## Arsenic-doped crystals: calculated maximum atomic spin moment and gap between filled and empty levels

The following table summarizes the maximum atomic spin moment and gap between filled and empty levels calculated for 8 arsenic-doped crystals, where every calculation used r2SCAN in VASP.

```
crystal,crystal structure,defect,max. spin moment of an atom (μB),gap between filled and empty levels (eV)
TiO2,Pnma,"As-doped, cell of 24 atoms",0.365,0.000
In2Si2O7,C2/m,"As-doped, cell of 44 atoms",0.372,1.246
TiSiC2,R3m,"As-doped, cell of 48 atoms",0.144,0.000
NaBiS2,R-3m,"As-doped, cell of 28 atoms",0.188,0.000
Ni2SiO4,spinel,"As-doped, cell of 56 atoms",1.665,0.716
MgS,P6_3mc,"As-doped, cell of 48 atoms",0.343,0.000
MgCdS2,P3m1,"As-doped, cell of 36 atoms",0.271,0.000
FeS2,Pnnm,"As-doped, cell of 24 atoms",0.306,0.000
```

A larger maximum atomic spin moment is mostly found in crystals whose gap between filled and empty levels is also larger. Not all pairs follow the trend. For As-doped In2Si2O7, the gap between filled and empty levels is larger than for As-doped Ni2SiO4 (1.246 eV against 0.716 eV), while the maximum atomic spin moment of As-doped In2Si2O7 (0.372 μB) is smaller than that of As-doped Ni2SiO4 (1.665 μB).